**Calculated change in volume per atom, substitution energy and distance to the site's neighbours across titanium-doped crystals that contain sulfur**

This table gives the change in volume per atom, substitution energy and distance to the site's neighbours of 8 titanium-doped crystals that contain sulfur. Every value was computed with PET-OMat-S using UPET.

```json
[
  {"crystal": "Sn2TeS3", "crystal structure": "Ima2", "defect": "Ti-doped, cell of 24 atoms", "change in volume (%)": -1.6, "substitution energy (eV)": -2.219, "mean distance to neighbours (Å)": 2.594},
  {"crystal": "In2S3", "crystal structure": "R-3c", "defect": "Ti-doped, cell of 40 atoms", "change in volume (%)": -0.9, "substitution energy (eV)": -1.831, "mean distance to neighbours (Å)": 2.495},
  {"crystal": "Ni3Sn2S2", "crystal structure": "R-3m", "defect": "Ti-doped, cell of 28 atoms", "change in volume (%)": -2.5, "substitution energy (eV)": 0.041, "mean distance to neighbours (Å)": 2.700},
  {"crystal": "Cu2ZnSnS4", "crystal structure": "I-42m", "defect": "Ti-doped, cell of 40 atoms", "change in volume (%)": -1.2, "substitution energy (eV)": -2.260, "mean distance to neighbours (Å)": 2.319},
  {"crystal": "HfSiS", "crystal structure": "P4/nmm", "defect": "Ti-doped, −1% biaxial strain in the (001) plane, cell of 24 atoms", "change in volume (%)": -0.5, "substitution energy (eV)": 0.456, "mean distance to neighbours (Å)": 2.685},
  {"crystal": "ScVSi2S2", "crystal structure": "P4mm", "defect": "Ti-doped, cell of 24 atoms", "change in volume (%)": 1.2, "substitution energy (eV)": -1.339, "mean distance to neighbours (Å)": 2.631},
  {"crystal": "Nb3S4", "crystal structure": "P6_3/m", "defect": "Ti-doped, cell of 28 atoms", "change in volume (%)": -0.4, "substitution energy (eV)": -0.677, "mean distance to neighbours (Å)": 2.625},
  {"crystal": "AgGaS2", "crystal structure": "I-42d", "defect": "Ti-doped, cell of 32 atoms", "change in volume (%)": 0.2, "substitution energy (eV)": -0.993, "mean distance to neighbours (Å)": 2.320}
]
```

At 1.2 %, the change in volume per atom of Ti-doped ScVSi2S2 is the largest listed. Ti-doped Ni3Sn2S2 sits at the other end with -2.5 %. Comparing change in volume per atom with substitution energy across the entries reveals no clear pattern. Splitting the table, the 3 crystals that contain tin average -1.8 % in change in volume per atom, while the others average -0.1 %. Neutral defects only, with energies for atoms exchanged with the pure elements.